# Calculated formation energy and density of states near the Fermi level of crystals that contain niobium

Below are calculated values of the formation energy and density of states near the Fermi level for 10 crystals that contain niobium. The method is PBE, and the program is GPAW 26.7.0. The mean atomic mass is not a result of the calculations. It follows from the formula.

```
crystal            formation energy (eV/atom)  mean atomic mass (u)  DOS within 0.2 eV of the Fermi level (states/eV per atom)
NbAl2Ni (Heusler)                      -0.161                 51.39                                                      0.996
NbV2Al (Ama2)                          -0.129                 55.44                                                      1.527
HfNbCo4Si4 (Cmmm)                      -0.641                 61.95                                                      0.495
TiTa2Nb2C5 (Cm)                        -0.724                 65.56                                                      0.311
Ta2Nb2VC5 (Imm2)                       -0.589                 65.87                                                      0.415
Nb2BiPS4 (P-3m1)                       -0.671                 69.25                                                      0.311
TaNbC2 (P4/mmm)                        -0.650                 74.47                                                      0.345
Hf2NbVSi4 (Pmmm)                       -0.339                 76.65                                                      0.591
Cs2NbAsP (Immm)                        -0.054                 92.92                                                      1.445
NbMo5 (P2/m)                           -0.054                 95.44                                                      0.532
```

The table shows a link between the two properties. A higher formation energy mostly comes with a higher density of states near the Fermi level. NbMo5 and NbAl2Ni go against this tendency. The formation energy of NbMo5 is higher, -0.054 eV/atom against -0.161 eV/atom. Yet its density of states near the Fermi level is lower, 0.532 states/eV per atom against 0.996 states/eV per atom. The 3 crystals that contain tantalum have a mean formation energy of -0.654 eV/atom. For the others, the mean is -0.293 eV/atom.